For 14 crystals that contain lithium, we calculated density and volume per atom with PBE in VASP. The results are in the table. The mean atomic mass is not a calculated result. It follows from the formula. Volumes from PBE are usually slightly larger than measured ones. Densities are therefore slightly too low.

| crystal | structure | density (g/cm³) | mean atomic mass (u) | volume per atom (Å³) |
|---|---|---|---|---|
| Li7B | Im-3m | 0.825 | 7.4 | 14.9 |
| KLi | Fd-3m | 0.918 | 23.0 | 41.6 |
| LiC2 | Cmmm | 1.297 | 10.3 | 13.2 |
| CaLi6N2 | P-6m2 | 1.382 | 12.2 | 14.7 |
| Li2P | Pnnm | 1.463 | 15.0 | 17.0 |
| LiS2 | fluorite | 2.415 | 23.7 | 16.3 |
| LiF3 | Im-3m | 2.509 | 16.0 | 10.6 |
| CaLi2O2 | P-3m1 | 2.665 | 17.2 | 10.7 |
| LiBr | rock salt | 3.452 | 43.4 | 20.9 |
| LiGe2As3 | P-3m1 | 5.219 | 62.8 | 20.0 |
| LiNb3P | P4/mmm | 6.178 | 63.3 | 17.0 |
| LiWS3 | cubic perovskite | 6.200 | 57.4 | 15.4 |
| LiRu | Fd-3m | 7.050 | 54.0 | 12.7 |
| LiBi3 | P4/mmm | 8.117 | 158.5 | 32.4 |

In most cases, the crystal with the higher density also has the higher mean atomic mass. Li2P is an exception. Its density is higher than that of KLi (1.463 g/cm³ against 0.918 g/cm³), but its mean atomic mass is lower (15.0 u against 23.0 u). The volume per atom of KLi is 41.6 Å³, and that of Li2P is 17.0 Å³. This is why KLi is less dense despite its heavier atoms. Density is mean atomic mass divided by volume per atom. The highest density is found for LiBi3 (8.117 g/cm³), the lowest density for Li7B (0.825 g/cm³).